## Calculated volume per atom and formation energy of crystals that contain molybdenum

For 8 crystals that contain molybdenum, the volume per atom and formation energy were obtained from WC calculations carried out with GPAW, and the results are collected in the following table. The column for mean atomic mass follows from the formula of each crystal and does not depend on the calculations.

```
crystal       structure  volume per atom (Å³)  mean atomic mass (u)  formation energy (eV/atom)
WMoSi2Ge2          Cmmm                 14.22                    80                     -0.2756
TiRu2Mo          P4/mmm                 14.34                    86                     -0.2623
TaW2Mo             Pmmm                 16.08                   161                     -0.1090
TaWMo2C4          P-6m2                 12.10                    76                     -0.0803
TaWMo2P4          P-6m2                 17.87                    85                     -0.0790
OsMo3             Pm-3n                 15.15                   120                      0.0081
TiAlMo     half-Heusler                 18.45                    57                      0.5577
TiCuMo     half-Heusler                 17.30                    69                      1.0273
```

As a rule, those crystals whose formation energy is higher also have a volume per atom that is larger. Not every crystal fits. TaWMo2C4 has a higher formation energy than TiRu2Mo (-0.0803 eV/atom against -0.2623 eV/atom), but a smaller volume per atom (12.10 Å³ against 14.34 Å³). Whether each of these crystals can actually be made is not settled by such calculations, and some are known only on paper.